This table holds the volume per atom and density of 17 crystals of two elements. The numbers come from PBE+D3(BJ) calculations run in the unnamed code.

<table>
<tr><th>crystal</th><th>structure</th><th>volume per atom (Å³)</th><th>density (g/cm³)</th></tr>
<tr><td>W2N</td><td>P4/mmm</td><td>12.18</td><td>17.4</td></tr>
<tr><td>HfB</td><td>rock salt</td><td>13.81</td><td>11.4</td></tr>
<tr><td>HfO2</td><td>fluorite</td><td>10.88</td><td>10.7</td></tr>
<tr><td>CoH</td><td>rock salt</td><td>6.14</td><td>8.1</td></tr>
<tr><td>MoP</td><td>WC type</td><td>14.06</td><td>7.5</td></tr>
<tr><td>CoSi</td><td>P2_13</td><td>10.51</td><td>6.9</td></tr>
<tr><td>SnO</td><td>C2</td><td>17.53</td><td>6.4</td></tr>
<tr><td>SnSe2</td><td>2H-MoS2 type</td><td>24.41</td><td>6.3</td></tr>
<tr><td>SnSe</td><td>P-1</td><td>26.25</td><td>6.3</td></tr>
<tr><td>Cu2O</td><td>Pn-3m</td><td>12.82</td><td>6.2</td></tr>
<tr><td>NiSi</td><td>Pnma</td><td>11.80</td><td>6.1</td></tr>
<tr><td>CrI3</td><td>R-3</td><td>30.02</td><td>6.0</td></tr>
<tr><td>GaSb</td><td>zinc blende</td><td>28.83</td><td>5.5</td></tr>
<tr><td>CaSe</td><td>Cmmm</td><td>23.32</td><td>4.2</td></tr>
<tr><td>RbBr</td><td>CsCl type</td><td>34.64</td><td>4.0</td></tr>
<tr><td>CsLi</td><td>WC type</td><td>56.16</td><td>2.1</td></tr>
<tr><td>Cl3F</td><td>P2/m</td><td>25.78</td><td>2.0</td></tr>
</table>

Of all crystals in the table, W2N has the highest density (17.4 g/cm³). Cl3F has the lowest density (2.0 g/cm³). As a rule, a larger volume per atom comes with a lower density. There may be exceptions. Compare HfB (volume per atom 13.81 Å³, density 11.4 g/cm³) with CoSi (volume per atom 10.51 Å³, density 6.9 g/cm³). HfB has the larger volume per atom, yet the higher density. Here the volume per atom does not decide the result. HfB has more of it, yet it is the denser crystal. Its atoms weigh 94.7 u on average, those of CoSi only 43.5 u. Since density is mean atomic mass over volume per atom, that is the reason. There is a further exception. MoP has a larger volume per atom than NiSi, 14.06 Å³ against 11.80 Å³. Its density, however, is higher. The values are 7.5 g/cm³ for MoP and 6.1 g/cm³ for NiSi. MoP is denser than NiSi because its atoms are heavier on average (63.5 u against 43.4 u). This outweighs its larger volume per atom. Density is mean atomic mass divided by volume per atom.